Below are the surface energy, electron affinity, minimum direct gap and ionisation energy of 10 films that contain beryllium. All values were calculated with PBEsol using VASP.

```
crystal	crystal structure	film	surface energy (J/m²)	electron affinity (eV)	minimum direct gap (eV)	ionisation energy (eV)
BeSe(110)	zinc blende	5.4 Å	0.7	4.4	2.16	6.082
Be3HgSe2S2(11-20)	R3m	5.5 Å	0.3	4.2	1.49	5.738
BeCd4Te3Se2(010)	Cm	6.5 Å	0.3	3.8	1.65	5.489
ZnBe3Cd2Te3Se3(10-10)	P31m	18.3 Å	0.3	3.8	1.53	5.336
ZnBeCdSe3(11-20)	P3m1	4.0 Å	0.3	3.5	2.52	6.010
BeInN(001)	Cmce	5.0 Å	1.5	3.5	1.07	4.305
Zn3BeSeS3(11-20)	R3m	7.5 Å	0.4	3.4	2.62	6.011
ZnBe3Se2S2(11-20)	R3m	3.6 Å	0.4	2.8	3.75	6.426
BeF2(10-11)	P6_222	6.6 Å	0.6	2.6	6.74	9.380
BeO(10-10)	wurtzite	18.7 Å	1.5	1.3	5.89	7.132
```

Where the ionisation energy is higher, the minimum direct gap tends to be larger too. Compared with ZnBeCdSe3(11-20), BeSe(110) has the higher ionisation energy (6.082 eV against 6.010 eV), yet its minimum direct gap, at 2.16 eV against 2.52 eV, is smaller. Minimum direct gap ranges from 1.07 eV for BeInN(001) to 6.74 eV for BeF2(10-11). A mean minimum direct gap of 2.25 eV is found for the 7 crystals that contain selenium, against 4.57 eV for the others.